For 13 point defects in crystals that contain tantalum I ran PBE calculations in GPAW to get the maximum atomic spin moment and maximum gap near the Fermi level. The values are in the table. All geometries come from an earlier relaxation with PBEsol.

<table>
<tr><th>crystal</th><th>crystal structure</th><th>defect</th><th>max. spin moment of an atom (μB)</th><th>max. gap near the Fermi level (eV)</th></tr>
<tr><td>LuScTa2O8</td><td>P2</td><td>Ir-doped, cell of 24 atoms</td><td>1.08</td><td>2.00</td></tr>
<tr><td>TaV2SbO10</td><td>P4</td><td>V vacancy, cell of 27 atoms</td><td>0.79</td><td>0.87</td></tr>
<tr><td>TaCu3S4</td><td>P-43m</td><td>Cl-doped, cell of 32 atoms</td><td>0.38</td><td>1.63</td></tr>
<tr><td>Ta2O5</td><td>Pmmn</td><td>10% N</td><td>0.32</td><td>0.72</td></tr>
<tr><td>Sc2TaNbO8</td><td>P2</td><td>Hf-doped, cell of 24 atoms</td><td>0.31</td><td>3.69</td></tr>
<tr><td>Li7TaO6</td><td>R3</td><td>16.7% N</td><td>0.26</td><td>2.86</td></tr>
<tr><td>Ta3VO10</td><td>Amm2</td><td>10% N</td><td>0.25</td><td>0.75</td></tr>
<tr><td>TaInO4</td><td>P2/c</td><td>In-on-Ta antisite, cell of 24 atoms</td><td>0.24</td><td>3.54</td></tr>
<tr><td>MgTa2O6</td><td>Pmn2_1</td><td>P-doped, cell of 36 atoms</td><td>0.23</td><td>1.43</td></tr>
<tr><td>LiTaO3</td><td>Cmcm</td><td>8.33% F</td><td>0.21</td><td>3.62</td></tr>
<tr><td>TaNbAl2N4O2</td><td>P1</td><td>Si-doped, cell of 30 atoms</td><td>0.18</td><td>0.62</td></tr>
<tr><td>TaNO</td><td>P2_1/c</td><td>C-doped, cell of 24 atoms</td><td>0.14</td><td>1.16</td></tr>
<tr><td>Li2TaNbO6</td><td>R3</td><td>Ti-doped, cell of 40 atoms</td><td>0.07</td><td>3.37</td></tr>
</table>

Hf-doped Sc2TaNbO8 has the largest maximum gap near the Fermi level in the table (3.69 eV), and Si-doped TaNbAl2N4O2 has the smallest maximum gap near the Fermi level (0.62 eV). There is no clear trend linking the maximum gap near the Fermi level to the maximum atomic spin moment across these rows. The 3 crystals that contain lithium have a mean maximum gap near the Fermi level of 3.28 eV, the others one of 1.64 eV.